Each row gives one of 13 platinum-doped crystals, with the change in volume per atom, distance to the site's neighbours and substitution energy calculated with r2SCAN in VASP.

```
crystal,crystal structure,defect,change in volume (%),mean distance to neighbours (Å),substitution energy (eV)
Pd,fcc,"Pt-doped, cell of 27 atoms",0.046,2.7671,-0.12
Ta3Au,Pm-3n,"Pt-doped, cell of 32 atoms",-0.336,2.8927,-1.61
NbN,WC type,"Pt-doped, cell of 36 atoms",0.485,2.4111,4.92
BaPd2,cubic Laves,"Pt-doped, cell of 24 atoms",-0.078,2.8224,-0.38
CoNiSi4,P4/mmm,"Pt-doped, cell of 24 atoms",2.931,2.4394,0.19
IrO2,rutile,"Pt-doped, cell of 24 atoms",0.265,2.0052,1.07
Li2MgSi,P-43m,"Pt-doped, cell of 32 atoms",-1.607,2.5867,-0.76
CoIrSi4,P4/mmm,"Pt-doped, cell of 24 atoms",0.518,2.4889,0.04
Al3Cu2,P-3m1,"Pt-doped, cell of 30 atoms",1.044,2.6424,-2.40
Ba6Ni5O15,R32,"Pt-doped, cell of 26 atoms",2.624,2.0268,0.74
LiBeCuIr,F-43m,"Pt-doped, cell of 32 atoms",1.090,2.4099,-0.96
YRh2Si2,I4/mmm,"Pt-doped, cell of 25 atoms",0.200,2.4397,0.17
Ti3Au,Pm-3n,"Pt-doped, cell of 32 atoms",-0.418,2.8130,-1.22
```

In most cases, a crystal with a larger change in volume per atom has a smaller distance to the site's neighbours. Pt-doped CoNiSi4 has a larger change in volume per atom than Pt-doped IrO2 (2.931 % against 0.265 %). Its distance to the site's neighbours, at 2.4394 Å, is nevertheless larger than the 2.0052 Å of Pt-doped IrO2. Of the crystals listed, Pt-doped CoNiSi4 has the largest change in volume per atom, at 2.931 %, and Pt-doped Li2MgSi the smallest, at -1.607 %. Each defect is neutral, and its energy is for atoms exchanged with the pure elements.